# Comparing point defects in crystals that contain lithium by change in volume per atom and density of states near the Fermi level

This page gives calculated change in volume per atom and density of states near the Fermi level for 7 point defects in crystals that contain lithium. The calculations were done in Quantum ESPRESSO at the LDA level.

| crystal | crystal structure | defect | change in volume (%) | DOS within 0.4 eV of the Fermi level (states/eV per atom) |
|---|---|---|---|---|
| Li4Mg3Cd | R-3m | 16.7% Au | −5.0 | 0.353 |
| Li2ScTa | Pmm2 | 25% Zn | −4.0 | 0.692 |
| LiGaAu | half-Heusler | 25% Cu | −1.1 | 0.400 |
| LiHg3 | P6_3/mmc | Ag-doped, cell of 24 atoms | 0.4 | 0.263 |
| Li2NbOsO6 | R3 | Pd-doped, cell of 40 atoms | 1.4 | 0.471 |
| LiTiS2 | P-3m1 | 25% As | 3.7 | 0.449 |
| Li2GaAu | F-43m | 25% Pb | 5.9 | 0.265 |

The highest density of states near the Fermi level in the table belongs to Li2ScTa with 25% Zn (0.692 states/eV per atom), the lowest density of states near the Fermi level to Ag-doped LiHg3 (0.263 states/eV per atom). We see no clear connection between the density of states near the Fermi level and the change in volume per atom here. Ag-doped LiHg3 and Li2GaAu with 25% Pb have nearly the same density of states near the Fermi level (0.263 states/eV per atom and 0.265 states/eV per atom), but clearly different changes in volume per atom (0.4 % and 5.9 %).